**Computed minimum direct gaps of crystals of three elements**

Listed here are 17 crystals of three elements with their minimum direct gaps. These are calculated values, obtained with PBEsol in GPAW 26.7.0, not measurements. Unlike the other columns, the mean atomic mass was not calculated but simply taken from the formula.

<table>
<tr><th>crystal</th><th>structure</th><th>mean atomic mass (u)</th><th>minimum direct gap (eV)</th></tr>
<tr><td>MgHfO3</td><td>C2/m</td><td>50.2</td><td>4.4</td></tr>
<tr><td>In2SbCl</td><td>Pmn2_1</td><td>96.7</td><td>0.5</td></tr>
<tr><td>AuBiF4</td><td>Cmmm</td><td>80.3</td><td>0.4</td></tr>
<tr><td>Cd5HgS6</td><td>Cm</td><td>79.6</td><td>0.7</td></tr>
<tr><td>Zr3TiS8</td><td>Pmm2</td><td>48.2</td><td>1.1</td></tr>
<tr><td>ZnCd5S6</td><td>R3</td><td>68.3</td><td>1.2</td></tr>
<tr><td>Ca3MgO4</td><td>P4/mmm</td><td>26.1</td><td>3.8</td></tr>
<tr><td>CdPb2S3</td><td>Immm</td><td>103.8</td><td>1.1</td></tr>
<tr><td>HfSi3O8</td><td>P3</td><td>32.6</td><td>5.1</td></tr>
<tr><td>YInN2</td><td>P-3m1</td><td>57.9</td><td>1.0</td></tr>
<tr><td>MgZn7Se8</td><td>Pm</td><td>69.6</td><td>1.4</td></tr>
<tr><td>KBrO3</td><td>R3m</td><td>33.4</td><td>3.4</td></tr>
<tr><td>Zn2HgS3</td><td>I-4m2</td><td>71.3</td><td>0.9</td></tr>
<tr><td>LaAs3O9</td><td>C222_1</td><td>39.1</td><td>3.0</td></tr>
<tr><td>LaYO3</td><td>Pnma</td><td>55.2</td><td>4.5</td></tr>
<tr><td>SnSiO4</td><td>Cc</td><td>35.1</td><td>3.3</td></tr>
<tr><td>CsPd2O3</td><td>R-3m</td><td>65.6</td><td>0.7</td></tr>
</table>

Among these crystals the minimum direct gap is largest for HfSi3O8 and smallest for AuBiF4, with values of 5.1 eV and 0.4 eV. Broadly, the minimum direct gap moves against the mean atomic mass: a higher mean atomic mass mostly goes with a smaller minimum direct gap. Compare CdPb2S3 with CsPd2O3: the mean atomic mass of CdPb2S3 is higher (103.8 u against 65.6 u), while its minimum direct gap is larger (1.1 eV against 0.7 eV). This runs against the tendency. The 8 crystals that contain oxygen have a mean minimum direct gap of 3.5 eV. For the others the mean is 0.9 eV.